The table below gives electron affinity, ionisation energy and band gap for 9 films with (001) faces. All values were obtained from PBE calculations carried out in CP2K. The crystal structures had been relaxed with PBEsol before these calculations.

```
crystal         crystal structure    film  electron affinity (eV)  ionisation energy (eV)  band gap (eV)
GeO2(001)                    Pbcn   9.6 Å                   5.391                    7.66           2.27
TiO2(001)                I4_1/amd   9.6 Å                   4.780                    6.21           1.43
AlGaCu2O4(001)               Pnnm   4.4 Å                   3.830                    4.62           0.79
ScInO3(001)                  C2/m   6.6 Å                   3.807                    6.53           2.72
HfTiO4(001)                  P2/c   7.6 Å                   3.636                    5.98           2.35
TaAlO4(001)                  C2/m  12.3 Å                   2.840                    6.81           3.97
MgHf2O5(001)                 Cmcm  10.4 Å                   1.693                    5.44           3.75
ZrHfO4(001)                  P2_1  10.5 Å                   1.429                    3.80           2.37
RbCl(001)               rock salt   6.5 Å                   1.167                    5.96           4.79
```

Among these crystals, GeO2(001) has the largest electron affinity, 5.391 eV, and RbCl(001) the smallest, 1.167 eV. Crystals with a larger band gap tend to have a smaller electron affinity, although the trend is not strict.

GeO2(001) runs against this trend. Its band gap is larger than that of AlGaCu2O4(001) (2.27 eV against 0.79 eV), yet its electron affinity is larger (5.391 eV against 3.830 eV). The 3 crystals that contain hafnium have a mean electron affinity of 2.253 eV, the others one of 3.636 eV. The band gap hardly distinguishes HfTiO4(001) from ZrHfO4(001), with 2.35 eV and 2.37 eV. Their electron affinities, however, are 3.636 eV and 1.429 eV.